We calculate the effective hole mass and band gap of 9 crystals of four elements. We use PBEsol and run the calculations in VASP. The table below shows the results. Before these calculations we relax all structures with r2SCAN. The formula fixes the mean atomic mass. The calculations do not produce it.

| crystal | hole mass (mₑ) | mean atomic mass (u) | band gap (eV) |
|---|---|---|---|
| Mg3Zn2Cd3S8 (Pm) | 0.5 | 50 | 1.8 |
| Mg3Zn2Cd3Te8 (Pm) | 0.3 | 98 | 1.0 |
| Cs2TaAgS4 (Fddd) | 1.7 | 85 | 2.5 |
| Ba3AlPO7 (P6_3mc) | 1.4 | 48 | 3.4 |
| Mg3Zn2Cd3Se8 (Pm) | 0.3 | 73 | 1.1 |
| Hf2Si2SO7 (Cm) | 1.5 | 46 | 3.3 |
| Ge2SnTe2Se (P3m1) | 0.2 | 100 | 0.4 |
| Rb2TaAgS4 (Fddd) | 1.5 | 73 | 2.5 |
| Ba3BPO7 (P6_3mc) | 1.9 | 47 | 3.5 |

Crystals with a larger band gap mostly have a larger effective hole mass as well. Cs2TaAgS4 has a band gap of 2.5 eV and an effective hole mass of 1.7 mₑ. Ba3AlPO7 has a larger band gap, 3.4 eV. Its effective hole mass, 1.4 mₑ, is nonetheless smaller. This pair goes against the trend.

At the top of the effective hole mass scale stands Ba3BPO7, with 1.9 mₑ. At the bottom stands Ge2SnTe2Se, with 0.2 mₑ. The mean effective hole mass is 0.4 mₑ for the 3 crystals that contain cadmium and 1.4 mₑ for all others.

These calculations do not show whether all of these crystals can be made. Some of them exist only on paper.